In this experiment the density of states near the Fermi level, work function and surface energy of 12 films with (110) faces were computed with PBEsol, and Quantum ESPRESSO was used for all runs. The table collects the results.

```
crystal,crystal structure,film,DOS within 0.2 eV of the Fermi level (states/eV per atom),work function (eV),surface energy (J/m²)
V(110),bcc,12.6 Å,1.622,4.864,2.7
VNi2(110),Immm,8.1 Å,1.211,5.002,2.6
TiVSi4(110),F222,8.1 Å,0.641,4.202,2.6
TiNbRu2(110),Heusler,4.4 Å,0.857,4.432,2.4
Fe2NiPt(110),Pmmm,6.3 Å,0.855,5.096,2.2
Co2AgIr(110),Pmmm,8.5 Å,1.224,5.100,1.9
HfTiC2(110),P4/mmm,8.9 Å,0.174,4.104,1.8
NiGe(110),Pnma,4.3 Å,0.730,4.845,1.6
HfTi2N3(110),I4/mmm,6.5 Å,0.356,2.639,1.5
YBi(110),rock salt,13.2 Å,0.271,3.887,1.0
Li3Cd(110),Fm-3m,9.3 Å,0.557,3.323,0.7
Sn(110),I4_1/amd,10.3 Å,0.621,4.258,0.7
```

No crystal here exceeds Co2AgIr(110) in work function, which reaches 5.100 eV, and none falls below HfTi2N3(110), which comes to 2.639 eV. As a rule, where the work function is larger, the density of states near the Fermi level is higher too. The work function of Fe2NiPt(110) is larger than that of V(110), 5.096 eV compared with 4.864 eV, and still its density of states near the Fermi level is lower: 0.855 states/eV per atom for Fe2NiPt(110), 1.622 states/eV per atom for V(110). Another case of this kind involves HfTiC2(110) and HfTi2N3(110). Although HfTiC2(110) has the larger work function of the two, 4.104 eV compared with 2.639 eV, its density of states near the Fermi level of 0.174 states/eV per atom is lower than the value of 0.356 states/eV per atom found for HfTi2N3(110). Close agreement in work function between V(110) and NiGe(110), at 4.864 eV and 4.845 eV, is not matched in density of states near the Fermi level, which comes to 1.622 states/eV per atom and 0.730 states/eV per atom respectively.